### Calculated density and lattice parameter a of crystals of space group P-6m2

We calculated the density and lattice parameter a for 14 crystals of space group P-6m2 using PBEsol+SOC in VASP 6.6.1, and the results are gathered in the table. Unlike the other columns, the mean atomic mass comes from the formula alone and needs no calculation.

```
crystal   density (g/cm³)  mean atomic mass (u)   a (Å)
SiC                 3.050                 20.05  3.0679
NbAlC2              5.591                 35.98  3.0985
Mg4As2S             2.550                 39.87  4.4431
Mg4As2Se            2.855                 46.58  4.5018
SiGe                3.896                 50.36  3.9172
Mg4As2Te            3.022                 53.52  4.6246
Mo2BAs              8.695                 69.41  3.0823
Mo2AsN              9.239                 70.21  3.0144
SiSn                4.505                 73.40  4.2332
HfNbC2             10.140                 73.85  3.1156
Mo2AsP              8.273                 74.45  3.2531
TaNbC2             10.826                 74.47  3.0327
NbWC2              11.515                 75.19  2.9613
Mo2SbAs             9.249                 97.15  3.3934
```

The lattice parameter a spans a range from 2.9613 Å for NbWC2 up to 4.6246 Å for Mg4As2Te, which mark the smallest and largest values in the set. As a rough rule in this set, the larger the lattice parameter a, the lower the density, with some pairs breaking the pattern. A case that breaks the pattern is Mo2SbAs. Its lattice parameter a of 3.3934 Å is larger than the 3.0679 Å of SiC, and yet its density, at 9.249 g/cm³, is higher than the 3.050 g/cm³ of SiC. SiC and TaNbC2 have nearly the same lattice parameter a (3.0679 Å and 3.0327 Å), but their densities differ clearly: 3.050 g/cm³ against 10.826 g/cm³.